# Density, formation energy and lattice parameter a for crystals of space group I-42d that contain phosphorus

I calculated the density, formation energy and lattice parameter a of 6 crystals of space group I-42d that contain phosphorus with optB88-vdW, using SIESTA, and put the results in the table below.

| crystal | density (g/cm³) | formation energy (eV/atom) | a (Å) |
|---|---|---|---|
| CuSiP2 | 3.43 | -0.0902 | 5.35 |
| ZnSiP2 | 3.27 | -0.3093 | 5.46 |
| CdGeP2 | 4.34 | -0.0841 | 5.84 |
| SiSnP2 | 3.82 | 0.0114 | 6.70 |
| GeSnP2 | 4.35 | 0.1481 | 6.78 |
| GePbP2 | 5.65 | 0.1091 | 6.91 |

Of all the entries, GePbP2 comes out with the largest lattice parameter a (6.91 Å), while the smallest lattice parameter a belongs to CuSiP2 (5.35 Å). As a rough trend, the entries with a higher formation energy also have a larger lattice parameter a.

One case that doesn't fit is CuSiP2 compared with ZnSiP2. The formation energy of CuSiP2 is -0.0902 eV/atom and that of ZnSiP2 is -0.3093 eV/atom, but the lattice parameter a of CuSiP2 (5.35 Å) is smaller than the 5.46 Å of ZnSiP2. The mean lattice parameter a is 6.51 Å among the 3 crystals that contain germanium, against 5.84 Å among those that don't.